Mean nearest-neighbour distance and formation energy of selected crystals of four elements

Calculated values of mean nearest-neighbour distance and formation energy are tabulated for 11 crystals of four elements. The method is r2SCAN and the program VASP. The mean atomic mass needs no calculation beyond the formula itself. Calculations of this kind do not show whether all of these crystals can be made, and some exist only on paper.

```
crystal             mean nearest-neighbour distance (Å)  mean atomic mass (u)  formation energy (eV/atom)
LiVPO5 (Pnma)                                     1.626                  21.1                     -2.6354
Al4CN2O (I-42m)                                   1.906                  20.5                     -1.5602
Mg3Zn3Cd2O8 (Cm)                                  1.991                  38.9                     -1.9812
KScZr2O6 (Amm2)                                   2.096                  36.2                     -3.3495
K4Mg3NiF12 (Im-3m)                                2.148                  25.8                     -3.3686
InB4Sb4P (I-4)                                    2.202                  67.6                      0.2903
GaInSbN (Pmm2)                                    2.219                  80.1                      0.0342
Zr2HfNb2N5 (R3m)                                  2.235                  61.7                     -1.6705
Al4Bi2SbAs (P-42m)                                2.595                  90.3                     -0.1835
Al5InSb5As (Pm)                                   2.616                  77.8                     -0.2917
Cd5Te3SeS (Pm)                                    2.695                 105.6                     -0.6141
```

Where the mean nearest-neighbour distance is larger, the mean atomic mass is mostly higher too. K4Mg3NiF12 and Mg3Zn3Cd2O8 go against this: K4Mg3NiF12 has the larger mean nearest-neighbour distance (2.148 Å against 1.991 Å), yet its mean atomic mass is lower (25.8 u against 38.9 u). At 2.695 Å, the mean nearest-neighbour distance of Cd5Te3SeS is the largest in the table. That of LiVPO5, 1.626 Å, is the smallest.